# Computed values of band gap, electron affinity, ionisation energy and mean nearest-neighbour distance in sheets that contain sulfur

Each row of the table is one of 10 sheets that contain sulfur. The columns hold band gap, electron affinity, ionisation energy and mean nearest-neighbour distance. These were obtained from calculations with PBEsol in GPAW.

| crystal | band gap (eV) | electron affinity (eV) | ionisation energy (eV) | mean nearest-neighbour distance (Å) |
|---|---|---|---|---|
| Pb4S3O | 0.809 | 3.1 | 3.9 | 2.57 |
| Pb4Se3S | 1.153 | 3.2 | 4.4 | 2.76 |
| W3Te2S4 | 1.533 | 3.6 | 5.1 | 2.47 |
| AlPS4 | 2.047 | 4.2 | 6.2 | 2.11 |
| NbReW2S8 | 1.119 | 4.4 | 5.5 | 2.39 |
| NbReWMoS8 | 1.181 | 4.5 | 5.6 | 2.39 |
| Bi6Te6SeS2 | 0.848 | 4.6 | 5.4 | 3.01 |
| Pt2SnS6 | 1.447 | 4.7 | 6.1 | 2.40 |
| GaBiS3 | 1.286 | 4.8 | 6.0 | 2.46 |
| ZrTi2S6 | 0.206 | 5.7 | 5.9 | 2.42 |

The mean nearest-neighbour distance and the ionisation energy mostly move in opposite directions. Where the mean nearest-neighbour distance is larger, the ionisation energy is usually lower. Compare GaBiS3 with NbReW2S8. The mean nearest-neighbour distance is 2.46 Å for GaBiS3 and 2.39 Å for NbReW2S8, so it is larger for GaBiS3. The ionisation energy is 6.0 eV for GaBiS3 and 5.5 eV for NbReW2S8, which is higher for GaBiS3. A further exception concerns Bi6Te6SeS2 and Pb4S3O. Of the two, Bi6Te6SeS2 has the larger mean nearest-neighbour distance: 3.01 Å compared with 2.57 Å. Yet the ionisation energy of Bi6Te6SeS2 is higher than that of Pb4S3O: 5.4 eV compared with 3.9 eV. Of all crystals in the table, AlPS4 has the highest ionisation energy, with 6.2 eV. Pb4S3O has the lowest, with 3.9 eV.